The maximum zone-centre phonon frequency without LO shift and mean nearest-neighbour distance of 12 crystals that contain tin are given in the table. All of them were obtained from calculations with MACE-MPA-0 in MACE.

| crystal | structure | max. phonon at Γ, no LO shift (cm⁻¹) | mean nearest-neighbour distance (Å) |
|---|---|---|---|
| Ir3SnO8 | Immm | 674.6 | 2.003 |
| ZnCdSnO4 | Imma | 562.2 | 2.086 |
| InHgSnO4 | Pmc2_1 | 573.8 | 2.128 |
| BaMgSn2O6 | P4/mmm | 762.2 | 2.211 |
| BaSrZrSnO6 | P4_2/m | 721.2 | 2.225 |
| Si2GeSnSe8 | Pmmm | 261.6 | 2.525 |
| SiSn | R3m | 395.1 | 2.551 |
| SiSn | P6_3mc | 306.7 | 2.606 |
| Au3PdSn4 | P-3m1 | 170.3 | 2.813 |
| LiMgAuSn | F-43m | 277.7 | 2.896 |
| LiHgSn | P6_3/mmc | 226.5 | 2.978 |
| Sn2TeS | P4/mmm | 110.1 | 3.076 |

The mean nearest-neighbour distance and the maximum zone-centre phonon frequency without LO shift mostly move in opposite directions here, with a larger mean nearest-neighbour distance usually meaning a lower maximum zone-centre phonon frequency without LO shift. Compare BaSrZrSnO6 with ZnCdSnO4: the mean nearest-neighbour distance is 2.225 Å for BaSrZrSnO6 and 2.086 Å for ZnCdSnO4, so BaSrZrSnO6 has the larger mean nearest-neighbour distance. Even so, its maximum zone-centre phonon frequency without LO shift of 721.2 cm⁻¹ is higher than the 562.2 cm⁻¹ of ZnCdSnO4. Averaged over the 5 crystals that contain oxygen, the maximum zone-centre phonon frequency without LO shift is 658.8 cm⁻¹. For the remaining crystals the mean is 249.7 cm⁻¹.